## Calculated density, density of states near the Fermi level and band gap of crystals that contain oxygen

For 14 crystals that contain oxygen, the density, density of states near the Fermi level and band gap were calculated with PBEsol, using the unnamed code. The values are given in the table below.

| crystal | density (g/cm³) | DOS within 0.2 eV of the Fermi level (states/eV per atom) | band gap (eV) |
|---|---|---|---|
| CaFeSO (P6_3mc) | 3.7 | 0.6 | 0.0 |
| Sr2TiNbO6 (P4/mmm) | 5.5 | 0.2 | 0.0 |
| Sr2TiMoO6 (P4/mmm) | 5.7 | 0.2 | 0.0 |
| Sr2Cu3O5 (Cmmm) | 5.7 | 0.3 | 0.0 |
| MnO (rock salt) | 5.8 | 0.5 | 0.0 |
| GaMoO4 (Cmmm) | 6.1 | 0.2 | 0.0 |
| InCuO2 (P3m1) | 6.4 | 0.4 | 0.0 |
| SrRuO3 (I4/mcm) | 6.6 | 0.5 | 0.0 |
| Ba2MnCu2Se2O2 (I4/mmm) | 6.7 | 0.3 | 0.0 |
| La2NiSiO6 (P4/mmm) | 7.1 | 0.2 | 0.0 |
| BaHfTi2O6 (P4/mmm) | 7.2 | 0.4 | 0.0 |
| TaVO4 (Cmmm) | 7.5 | 0.5 | 0.0 |
| La2BiO2 (I4/mmm) | 7.5 | 0.2 | 0.0 |
| TaSn2BiO6 (P4/mmm) | 8.1 | 0.2 | 0.0 |

The density of states near the Fermi level and the density do not appear to be related in any clear way here. In this set, the density is highest for TaSn2BiO6 and lowest for CaFeSO, with values of 8.1 g/cm³ and 3.7 g/cm³.